**Calculated effective electron mass and band gap of crystals that contain oxygen**

The data set covers 13 crystals that contain oxygen. Their effective electron mass and band gap are computed values, from LDA calculations run in VASP 6.6.1. The crystal structures had been relaxed beforehand with r2SCAN, not with the method used for these calculations.

```
crystal     structure  electron mass (mₑ)  band gap (eV)
Si2GeO6          C222                 0.5          4.578
LuY2ScO6           Cm                 1.5          3.819
ScTaO4           P2_1                 2.0          3.078
ThTi2O6          C2/m                 1.7          2.912
KLiTa2O6          R3m                 1.3          1.966
ZrGeO4         Pmn2_1                 0.4          1.955
La2Y2Al2O9       P3m1                 0.7          1.903
Bi2IBrO2       Pmn2_1                 0.5          1.875
Sr3HfTiO7        I4mm                 0.6          1.784
K2TaNbO6        Fm-3m                 0.4          1.687
Ba3Ga2O6       I4/mmm                 0.3          0.835
CaInAsO        P6_3mc                 0.1          0.696
InCuSi2O6          R3                 0.4          0.353
```

At 2.0 mₑ, the effective electron mass of ScTaO4 is the largest in the table, whereas that of CaInAsO, at 0.1 mₑ, is the smallest. Crystals with a larger effective electron mass generally also have a larger band gap, although the pattern is not without exceptions. One counter-example is KLiTa2O6, whose effective electron mass of 1.3 mₑ is larger than the 0.5 mₑ of Si2GeO6. Even so, its band gap is smaller, at 1.966 eV compared with 4.578 eV. Of the crystals in the table, 3 contain tantalum. Their mean effective electron mass is 1.2 mₑ, whereas the others average 0.7 mₑ.